The table collects the calculated mean nearest-neighbour distance and formation energy of 12 crystals that contain aluminium, obtained with PBEsol as implemented in SIESTA. It should be kept in mind that the mean atomic mass follows from the formula and is not a calculated result.

| crystal | mean nearest-neighbour distance (Å) | mean atomic mass (u) | formation energy (eV/atom) |
|---|---|---|---|
| Sc2AlN3 (P-3m1) | 2.158 | 26.49 | -2.02 |
| Al6P5N (C222) | 2.202 | 27.56 | -0.65 |
| Al5Ni4Cu (C2/m) | 2.402 | 43.32 | -0.54 |
| Zn4Al7Ga (R3m) | 2.579 | 43.34 | 0.13 |
| Al2NiCu (Heusler) | 2.521 | 44.05 | -0.45 |
| Sr2TaAlO6 (Fm-3m) | 2.089 | 47.92 | -3.29 |
| TiNbAl4CuRu (Pmm2) | 2.648 | 51.66 | -0.30 |
| TiNbAl4Ru2 (P-4m2) | 2.675 | 56.36 | -0.45 |
| AlPd (CsCl type) | 2.641 | 66.70 | -0.88 |
| AlAg6Sb (Pmm2) | 2.847 | 99.50 | -0.03 |
| HfAlPd2 (I4/mmm) | 2.752 | 104.58 | -0.86 |
| Sr2TaAlTe6 (C2/m) | 2.861 | 114.88 | -0.71 |

The largest mean nearest-neighbour distance in the table is found for Sr2TaAlTe6 (2.861 Å), and the smallest mean nearest-neighbour distance for Sr2TaAlO6 (2.089 Å). Crystals with a larger mean nearest-neighbour distance tend to have a higher mean atomic mass as well. An exception to this tendency is provided by Al5Ni4Cu and Sr2TaAlO6: Al5Ni4Cu has the larger mean nearest-neighbour distance of the two (2.402 Å against 2.089 Å), yet its mean atomic mass (43.32 u) is lower than that of Sr2TaAlO6 (47.92 u).